# A computational survey of formation energy, mean nearest-neighbour distance and density in crystals that contain aluminium

The formation energy, mean nearest-neighbour distance and density of 15 crystals that contain aluminium were determined by PET-OMat-S calculations in UPET 0.3.1 and are presented below.

| crystal | structure | formation energy (eV/atom) | mean nearest-neighbour distance (Å) | density (g/cm³) |
|---|---|---|---|---|
| AlGaIn2P4 | Cm | -0.36 | 2.432 | 4.0 |
| Al2Ga3As4P | R3m | -0.40 | 2.453 | 4.3 |
| AlCo3 | Cu3Au type | -0.18 | 2.526 | 7.4 |
| AlBN2 | Pmn2_1 | -1.07 | 1.641 | 3.4 |
| Al2Ni2PtRu | P4mm | -0.42 | 2.526 | 10.0 |
| BeAlB | half-Heusler | -0.07 | 2.149 | 2.5 |
| ZrAlB4 | Pmmm | -0.44 | 1.992 | 4.7 |
| Al3Ru | P-6m2 | -0.20 | 2.611 | 4.9 |
| Al4InN5 | R-3m | -0.87 | 2.079 | 5.2 |
| Al3Ga2In3N8 | Cm | -0.58 | 1.964 | 5.5 |
| AlFeMo | I4mm | -0.22 | 2.509 | 7.5 |
| Al2Co4Si3Ge | Cm | -0.46 | 2.319 | 5.8 |
| AlIn3Bi2Sb2 | Cm | -0.03 | 2.820 | 5.9 |
| Ta3AlRu2 | P4/mmm | -0.25 | 2.760 | 13.0 |
| TiTaAl4 | F222 | -0.16 | 2.733 | 5.6 |

- In general, the formation energy is higher where the mean nearest-neighbour distance is larger, although the relation is not strict.
- A counterexample is given by Al2Ni2PtRu and BeAlB. With a mean nearest-neighbour distance of 2.526 Å, Al2Ni2PtRu exceeds BeAlB (2.149 Å) in this respect, but its formation energy, -0.42 eV/atom, is lower than the -0.07 eV/atom found for BeAlB.
- The formation energy ranges from -1.07 eV/atom for AlBN2 to -0.03 eV/atom for AlIn3Bi2Sb2.
- The 3 crystals that contain nitrogen have a mean formation energy of -0.84 eV/atom, compared with -0.27 eV/atom for the remaining entries.